### Crystals that contain germanium, calculated Debye temperature, Poisson's ratio and bulk modulus

The following table contains calculated values of the Debye temperature, Poisson's ratio and bulk modulus for 11 crystals that contain germanium. The calculations were carried out in the unnamed code with PBEsol.

```json
[
  {"crystal": "Sr2Al3Ge3PbH3", "structure": "R3", "elastic Debye temperature (K)": 334.59, "Poisson's ratio": 0.21, "bulk modulus (GPa)": 52},
  {"crystal": "Mg2SiGeAs4", "structure": "I-4", "elastic Debye temperature (K)": 297.73, "Poisson's ratio": 0.31, "bulk modulus (GPa)": 59},
  {"crystal": "Si14GeSn", "structure": "P-42m", "elastic Debye temperature (K)": 528.60, "Poisson's ratio": 0.23, "bulk modulus (GPa)": 87},
  {"crystal": "Sc2Au2GeSn", "structure": "P-4m2", "elastic Debye temperature (K)": 278.44, "Poisson's ratio": 0.30, "bulk modulus (GPa)": 104},
  {"crystal": "Mg2SiGeN4", "structure": "I-4", "elastic Debye temperature (K)": 707.14, "Poisson's ratio": 0.28, "bulk modulus (GPa)": 167},
  {"crystal": "TaWGe4", "structure": "P4/mmm", "elastic Debye temperature (K)": 453.86, "Poisson's ratio": 0.19, "bulk modulus (GPa)": 178},
  {"crystal": "ThOs2Ge2", "structure": "I4/mmm", "elastic Debye temperature (K)": 302.50, "Poisson's ratio": 0.31, "bulk modulus (GPa)": 182},
  {"crystal": "Mg2SiGeO6", "structure": "C2/m", "elastic Debye temperature (K)": 723.95, "Poisson's ratio": 0.29, "bulk modulus (GPa)": 192},
  {"crystal": "NiPtGe", "structure": "Pmmn", "elastic Debye temperature (K)": 281.20, "Poisson's ratio": 0.38, "bulk modulus (GPa)": 199},
  {"crystal": "VRuGe", "structure": "P-6m2", "elastic Debye temperature (K)": 390.02, "Poisson's ratio": 0.36, "bulk modulus (GPa)": 222},
  {"crystal": "FeCoRuGe", "structure": "R-3m", "elastic Debye temperature (K)": 359.93, "Poisson's ratio": 0.38, "bulk modulus (GPa)": 225}
]
```

Of the crystals listed, FeCoRuGe has the highest bulk modulus, at 225 GPa, and Sr2Al3Ge3PbH3 the lowest, at 52 GPa. A higher Poisson's ratio tends to go with a higher bulk modulus in this table. This does not hold for Mg2SiGeAs4 and TaWGe4. The Poisson's ratio of Mg2SiGeAs4 is higher (0.31 against 0.19), but its bulk modulus is lower (59 GPa against 178 GPa).